# Computed maximum zone-centre phonon frequency without LO shift, mean nearest-neighbour distance and minimum optical phonon frequency of crystals of four elements

Below are the maximum zone-centre phonon frequency without LO shift, mean nearest-neighbour distance and minimum optical phonon frequency of 9 crystals of four elements. All values come from PBE calculations run in VASP.

```
crystal       structure  max. phonon at Γ, no LO shift (cm⁻¹)  mean nearest-neighbour distance (Å)  min. optical phonon at Γ (cm⁻¹)
LiGeBO4             I-4                                 889.8                                1.603                              231
CaZrSeC            P3m1                                 783.8                                2.271                              103
Al2GaAsN2          P3m1                                 687.8                                2.025                               83
AlGaInP3             Cm                                 412.3                                2.409                               80
ScCuTeO            Pmm2                                 390.3                                2.207                               49
GaInCu2O4         P-3m1                                 691.9                                1.927                               47
Al2Ga3Sb3As2        R3m                                 339.6                                2.575                               35
GaHgS2Cl           P2/m                                 349.3                                2.526                              -52
Sr2TiPbO6        P4/mmm                                 726.9                                2.164                             -260
```

Across the table, Al2Ga3Sb3As2 is at the top end of the mean nearest-neighbour distance range with 2.575 Å, and LiGeBO4 is at the bottom end with 1.603 Å. As a rule, the mean nearest-neighbour distance falls as the maximum zone-centre phonon frequency without LO shift rises, although individual crystals deviate. The tendency does not hold for CaZrSeC and Al2GaAsN2. Although CaZrSeC has a higher maximum zone-centre phonon frequency without LO shift (783.8 cm⁻¹ against 687.8 cm⁻¹), its mean nearest-neighbour distance is larger (2.271 Å against 2.025 Å). Negative entries in the phonon table denote imaginary frequencies. Their presence shows that the structure is not stable in this form.